### Formation energy, volume per atom and density of crystals that contain antimony

For 10 crystals that contain antimony, the formation energy, volume per atom and density given below were obtained from optB88-vdW calculations performed with VASP 6.6.1.

```
crystal,formation energy (eV/atom),volume per atom (Å³),density (g/cm³)
GeBiSbTe4 (I-4m2),-0.0406,33.30,6.509
In3SbAs2 (Imm2),-0.1558,31.64,5.389
Al2InSb2As (P3m1),-0.2323,29.70,4.540
AlIn2SbAs2 (Imm2),-0.2289,29.53,4.950
InSb (P4/nmm),0.1246,28.71,6.842
Ga2InSbAs2 (P3m1),-0.2090,27.65,5.263
GeBiSbSe4 (I-4m2),-0.2179,27.47,6.211
AlGaSbAs (I2_12_12_1),-0.3077,26.60,4.579
GeBiSbS4 (I-4m2),-0.3500,24.32,5.186
Al3Ga3SbP5 (P3m1),-0.4545,22.21,3.530
```

In general, a higher formation energy is accompanied by a higher density. An exception is Al2InSb2As: its formation energy (-0.2323 eV/atom) is higher than that of GeBiSbS4 (-0.3500 eV/atom), yet its density (4.540 g/cm³) is lower than that of GeBiSbS4 (5.186 g/cm³).

Separating the 3 crystals that contain gallium from the others gives mean values of the formation energy of -0.3237 eV/atom and -0.1573 eV/atom, respectively. Descending the group, the formation energy grows steadily (GeBiSbS4 -0.3500 eV/atom, GeBiSbSe4 -0.2179 eV/atom, GeBiSbTe4 -0.0406 eV/atom). The highest formation energy in the table is that of InSb, at 0.1246 eV/atom, whereas Al3Ga3SbP5, at -0.4545 eV/atom, has the lowest.